Computed lattice parameter a and density of some crystals of space group P6_322

The table collects calculated lattice parameter a and density for 9 crystals of space group P6_322. The method was MACE-MPA-0, and the program MACE 0.3.16. The mean atomic mass needs no calculation of this kind, since it follows from the formula alone.

```
crystal   mean atomic mass (u)  a (Å)  density (g/cm³)
Zr3CN2                   52.28   5.59              6.9
MgNi2Te3                 87.42   7.15              6.8
NbAl5                    37.97   4.96              4.0
LiMnF3                   23.77   5.23              3.4
Fe3N                     45.39   4.68              7.4
Mg2NiTe3                 81.68   7.20              5.6
SiO2                     20.03   5.11              2.0
Zr3C                     71.42   5.72              6.3
Zr3O                     72.42   5.68              6.6
```

Looking down the column for lattice parameter a, we find the largest value for Mg2NiTe3 (7.20 Å) and the smallest for Fe3N (4.68 Å). By and large, lattice parameter a and mean atomic mass rise together in this table, with a larger lattice parameter a usually meaning a higher mean atomic mass. Compare LiMnF3 with Fe3N. The lattice parameter a of LiMnF3 is 5.23 Å, that of Fe3N 4.68 Å, and yet the mean atomic mass of LiMnF3 (23.77 u) is lower than that of Fe3N (45.39 u).